**Table of defect formation energy and maximum shift of a host atom for point defects in crystals that contain gallium**

This table covers 13 point defects in crystals that contain gallium. It gives their defect formation energy and maximum shift of a host atom, calculated with PET-OMat-S. The program was UPET.

| crystal | crystal structure | defect | defect formation energy (eV) | max. shift of a host atom (Å) |
|---|---|---|---|---|
| GaAlAs2 | Cm | Kr interstitial, cell of 25 atoms | 5.11 | 1.509 |
| YScGaN3 | P3m1 | N interstitial, −3% biaxial strain in the (0001) plane, cell of 25 atoms | 3.53 | 0.603 |
| GaAs | I-4m2 | Ga-on-As antisite, −2% biaxial strain in the (001) plane, cell of 32 atoms | 2.52 | 0.076 |
| GaPt | P2_13 | Ga-on-Pt antisite, cell of 32 atoms | 0.40 | 0.153 |
| Ga2In2SbP3 | Cmm2 | Sb-on-Ga antisite, cell of 32 atoms | 1.65 | 0.373 |
| AlGa3Sb4 | Pm | Al-on-Ga antisite (site 2 of 6), cell of 32 atoms | 0.00 | 0.007 |
| SrLaGaO4 | Imm2 | Ga-on-Sr antisite, −1.5% biaxial strain in the (100) plane, cell of 35 atoms | 4.36 | 0.382 |
| Al7GaSb4As4 | Cm | As vacancy (site 2 of 4), cell of 31 atoms | 3.14 | 0.694 |
| AlGa2InAs4 | Pm | Ga-on-Al antisite, cell of 32 atoms | 0.31 | 0.018 |
| Al3GaAsP3 | R3m | P vacancy (next to 4 Al), cell of 31 atoms | 3.89 | 0.189 |
| Al2Ga2GeO8 | C2/m | Cu interstitial, cell of 27 atoms | 2.85 | 0.150 |
| Al3GaIn2P6 | Cm | Al vacancy (site 2 of 2), cell of 35 atoms | 4.82 | 0.440 |
| Al2Ga2Sb3As | Pm | Sb vacancy (site 3 of 3), cell of 31 atoms | 2.42 | 0.805 |

The maximum shift of a host atom ranges from 0.007 Å for the Al-on-Ga antisite in AlGa3Sb4 to 1.509 Å for the Kr interstitial in GaAlAs2. As a rule, the defect formation energy is higher where the maximum shift of a host atom is larger. The rule is not strict. An exception: the Sb vacancy in Al2Ga2Sb3As has a larger maximum shift of a host atom than the P vacancy in Al3GaAsP3 (0.805 Å against 0.189 Å). Its defect formation energy is lower all the same (2.42 eV against 3.89 eV). The Sb-on-Ga antisite in Ga2In2SbP3 is also an exception. Its maximum shift of a host atom is larger than that of the Cu interstitial in Al2Ga2GeO8, 0.373 Å against 0.150 Å. Yet its defect formation energy is lower: 1.65 eV against 2.85 eV. The defects have no charge, and the pure elements serve as the source and sink of atoms.